# Mean nearest-neighbour distance and estimated Vickers hardness across crystals that contain boron

Below are 10 crystals that contain boron with their mean nearest-neighbour distance and estimated Vickers hardness, calculated with PET-OMat-S using UPET.

```
crystal           mean nearest-neighbour distance (Å)  estimated Vickers hardness (GPa)
In4BSb5 (R3m)                                    2.70                               2.6
In3B2As5 (R3m)                                   2.35                               3.9
Ga2B2Sb3P (Fmm2)                                 2.25                               6.3
InBSbP (R3m)                                     2.20                               6.3
Al6GaBP8 (P1)                                    2.25                               8.0
Ga3B2P5 (R3m)                                    2.15                               9.6
GaBP2 (P-4m2)                                    2.12                              11.4
AlGa2BP2N2 (Pm)                                  1.87                              12.1
BP (zinc blende)                                 1.97                              22.6
B3PN2 (I-4m2)                                    1.67                              31.2
```

Of all entries, In4BSb5 has the largest mean nearest-neighbour distance (2.70 Å) and B3PN2 the smallest mean nearest-neighbour distance (1.67 Å). Crystals with a larger mean nearest-neighbour distance tend to have a lower estimated Vickers hardness. Al6GaBP8 and InBSbP run the other way. The mean nearest-neighbour distance of Al6GaBP8, at 2.25 Å, is larger than the 2.20 Å of InBSbP, yet the estimated Vickers hardness of Al6GaBP8 is higher, at 8.0 GPa against 6.3 GPa.